Each row of the table belongs to one of 10 crystals that contain copper and shows its elastic constant C11, transverse speed of sound and longitudinal speed of sound, as UPET calculates them with PET-OMat-S.

```json
[
  {"crystal": "Al2CoCu (I4/mmm)", "C11 (GPa)": 261, "transverse speed of sound (km/s)": 3.4, "longitudinal speed of sound (km/s)": 6.3},
  {"crystal": "Co4Ni3Cu (P-4m2)", "C11 (GPa)": 245, "transverse speed of sound (km/s)": 3.1, "longitudinal speed of sound (km/s)": 5.7},
  {"crystal": "AlCuRu (I4mm)", "C11 (GPa)": 183, "transverse speed of sound (km/s)": 2.5, "longitudinal speed of sound (km/s)": 5.4},
  {"crystal": "NiCuPt (P3m1)", "C11 (GPa)": 338, "transverse speed of sound (km/s)": 2.4, "longitudinal speed of sound (km/s)": 4.7},
  {"crystal": "Cu3Ru (P4/mmm)", "C11 (GPa)": 242, "transverse speed of sound (km/s)": 2.3, "longitudinal speed of sound (km/s)": 5.0},
  {"crystal": "Cu5W (P6_322)", "C11 (GPa)": 254, "transverse speed of sound (km/s)": 2.1, "longitudinal speed of sound (km/s)": 4.5},
  {"crystal": "LaCu3Pt2 (P6/mmm)", "C11 (GPa)": 179, "transverse speed of sound (km/s)": 2.0, "longitudinal speed of sound (km/s)": 4.0},
  {"crystal": "ScGaCu2Se4 (I-4)", "C11 (GPa)": 72, "transverse speed of sound (km/s)": 1.8, "longitudinal speed of sound (km/s)": 4.1},
  {"crystal": "Cu4Ag3 (I4/mmm)", "C11 (GPa)": 135, "transverse speed of sound (km/s)": 1.7, "longitudinal speed of sound (km/s)": 3.9},
  {"crystal": "Cu2AuBi3 (P-3m1)", "C11 (GPa)": 85, "transverse speed of sound (km/s)": 1.2, "longitudinal speed of sound (km/s)": 2.8}
]
```

The transverse speed of sound and the elastic constant C11 tend to rise together: a higher transverse speed of sound usually comes with a higher elastic constant C11. AlCuRu runs against this tendency: its transverse speed of sound is higher than that of Cu5W (2.5 km/s against 2.1 km/s), yet its elastic constant C11 is lower (183 GPa against 254 GPa). Co4Ni3Cu and NiCuPt also break the tendency: Co4Ni3Cu has the higher transverse speed of sound, 3.1 km/s against 2.4 km/s, but its elastic constant C11 of 245 GPa is lower than the 338 GPa of NiCuPt. The lowest elastic constant C11 belongs to ScGaCu2Se4 (72 GPa), the highest elastic constant C11 to NiCuPt (338 GPa).